Crystals that contain yttrium: maximum zone-centre phonon frequency without LO shift, Young's modulus and bulk modulus

The table below lists the maximum zone-centre phonon frequency without LO shift, Young's modulus and bulk modulus of 17 crystals that contain yttrium, all calculated with MACE-MPA-0 in MACE.

| crystal | structure | max. phonon at Γ, no LO shift (cm⁻¹) | Young's modulus (GPa) | bulk modulus (GPa) |
|---|---|---|---|---|
| NaYBi | I4/mmm | 176.5 | 57 | 35.4 |
| YTlSeS | R3m | 219.8 | 54 | 36.1 |
| YSn3 | Cu3Au type | 132.2 | 49 | 60.5 |
| Y3ScO | Pm-3m | 298.6 | 109 | 67.9 |
| Y2AsPO8 | I-42d | 1076.4 | 39 | 70.9 |
| Y4SbClO4 | P2/m | 412.6 | 90 | 72.7 |
| YZnAlPd | F-43m | 209.5 | 22 | 92.0 |
| CeY2H9 | P-3m1 | 1152.2 | 134 | 93.5 |
| La5YO9 | P3m1 | 502.9 | 77 | 110.1 |
| Ce2LuYO6 | Pm | 503.3 | 72 | 120.1 |
| YAlInN3 | P2_1 | 639.7 | 134 | 125.8 |
| La2YAlO6 | Amm2 | 697.9 | 155 | 129.6 |
| Y2C2N4O | C2/c | 2041.3 | 122 | 134.0 |
| LaY3Si6N8O6 | Cm | 1047.7 | 228 | 164.8 |
| LuYAl2O6 | P4/mmm | 807.5 | 332 | 196.8 |
| LaYAl2O6 | Fm-3m | 793.3 | 315 | 196.8 |
| LaYTi2O6 | Fm-3m | 742.0 | 222 | 214.2 |

Of all the entries, LuYAl2O6 shows the highest Young's modulus (332 GPa) and YZnAlPd the lowest (22 GPa). On the whole, a higher bulk modulus goes along with a higher Young's modulus in this set.

The trend breaks for YZnAlPd relative to NaYBi, where a higher bulk modulus (92.0 GPa rather than 35.4 GPa) comes with a Young's modulus that is lower, namely 22 GPa rather than 57 GPa. The same happens with Ce2LuYO6 and Y3ScO, where Ce2LuYO6 has a higher bulk modulus of 120.1 GPa against 67.9 GPa for Y3ScO and still ends up with a lower Young's modulus, 72 GPa as opposed to 109 GPa. For the 5 crystals that contain lanthanum, the mean Young's modulus is 199 GPa. The rest of the table averages 101 GPa.